Results for crystals of three elements: formation energies

We calculated the formation energies of 11 crystals of three elements with r2SCAN, using VASP, and collect the results here. The column with the mean atomic mass needs no calculation, since it follows from the formula.

| crystal | formation energy (eV/atom) | mean atomic mass (u) |
|---|---|---|
| Cd6Te5Se (Cmmm) | -0.42 | 115.95 |
| CuPdSn (I4/mmm) | -0.24 | 96.23 |
| TiVO4 (P2_12_12_1) | -3.00 | 27.13 |
| BaHfAs2 (R-3m) | -1.28 | 116.42 |
| CrWO6 (P2_1) | -1.84 | 41.48 |
| Hg3TeSe2 (P3m1) | -0.21 | 147.89 |
| KIF4 (I4/mcm) | -2.11 | 40.33 |
| LiSbSe2 (Pmmn) | -0.72 | 71.66 |
| VCoO4 (Cmmm) | -1.96 | 28.98 |
| AlCuRu (half-Heusler) | 0.20 | 63.87 |
| Ca4Si5Ge3 (R3m) | -0.47 | 43.22 |

Of all the crystals listed, AlCuRu has the highest formation energy (0.20 eV/atom) and TiVO4 the lowest (-3.00 eV/atom). Crystals with a higher mean atomic mass mostly have a higher formation energy as well, though the trend is not strict. Compare BaHfAs2 and AlCuRu. The mean atomic mass is higher for BaHfAs2 (116.42 u against 63.87 u), but the formation energy of BaHfAs2 is lower (-1.28 eV/atom against 0.20 eV/atom), contrary to the trend. Crystals that contain oxygen, 3 in this table, average -2.27 eV/atom in formation energy, while the others average -0.66 eV/atom.